### Calculated volume per atom and elastic constant C12 across crystals that contain zinc

The table lists the volume per atom and elastic constant C12 of 11 crystals that contain zinc, which we calculate with Stillinger-Weber in LAMMPS.

```
crystal     structure  volume per atom (Å³)  C12 (GPa)
Zn6TeS5          P3m1                 21.49         92
Zn5Cd2SeS6        R3m                 21.50         58
Zn4TeSeS2         R3m                 22.92         83
ZnCd2HgS4        P3m1                 23.51         49
Zn6Te2Se3S       P3m1                 24.31         71
ZnHg3Se2S2       P3m1                 25.13         51
ZnHgTeS         P-4m2                 26.40         48
Zn3Te2Se       P6_3mc                 26.48         55
Zn3Hg2Te5       I-4m2                 30.41         31
ZnCdTe2          P3m1                 31.02         37
ZnCd7Te8         P3m1                 33.19         32
```

The volume per atom reaches its maximum for ZnCd7Te8 (33.19 Å³) and its minimum for Zn6TeS5 (21.49 Å³). Where the volume per atom is larger, the elastic constant C12 is usually lower.

An exception is Zn3Te2Se, whose volume per atom of 26.48 Å³ is larger than that of ZnCd2HgS4 (23.51 Å³), while its elastic constant C12, 55 GPa, is higher than that of ZnCd2HgS4, 49 GPa. The volume per atom barely separates Zn6TeS5 (21.49 Å³) from Zn5Cd2SeS6 (21.50 Å³), yet their elastic constant C12 differs clearly, at 92 GPa and 58 GPa.